### The transverse speed of sound and bulk modulus of crystals of four elements, as calculated

Listed below are 8 crystals of four elements with their transverse speed of sound and bulk modulus. All values were calculated with PBEsol in the unnamed plane-wave code.

```json
[
  {"crystal": "ZrHf2NbN4 (Cmmm)", "transverse speed of sound (km/s)": 3.9, "bulk modulus (GPa)": 291.25},
  {"crystal": "Hf2SiGeO8 (I-4m2)", "transverse speed of sound (km/s)": 3.7, "bulk modulus (GPa)": 220.20},
  {"crystal": "Al3CoNiPt (P4mm)", "transverse speed of sound (km/s)": 2.9, "bulk modulus (GPa)": 190.42},
  {"crystal": "LaGa2Ag3O6 (C2/m)", "transverse speed of sound (km/s)": 2.3, "bulk modulus (GPa)": 123.89},
  {"crystal": "SrMnTeO6 (P312)", "transverse speed of sound (km/s)": 3.2, "bulk modulus (GPa)": 106.09},
  {"crystal": "SnPb3Te2Se2 (R3m)", "transverse speed of sound (km/s)": 1.9, "bulk modulus (GPa)": 49.38},
  {"crystal": "ScInW2O8 (P-3m1)", "transverse speed of sound (km/s)": 1.8, "bulk modulus (GPa)": 37.15},
  {"crystal": "MgGa2Te3Se (P1)", "transverse speed of sound (km/s)": 1.8, "bulk modulus (GPa)": 30.05}
]
```

- The highest bulk modulus in the table is found for ZrHf2NbN4 (291.25 GPa), and the lowest for MgGa2Te3Se (30.05 GPa).
- A tendency can be seen for the bulk modulus to be higher where the transverse speed of sound is higher.
- An exception is seen with SrMnTeO6 and Al3CoNiPt: SrMnTeO6 has the higher transverse speed of sound (3.2 km/s against 2.9 km/s), yet its bulk modulus (106.09 GPa) is lower than that of Al3CoNiPt (190.42 GPa).
- The mean bulk modulus is 61.84 GPa among the 3 crystals that contain tellurium and 172.58 GPa among the others.

Some of the crystals here exist only on paper, and calculations of this kind cannot show whether all of them can be made.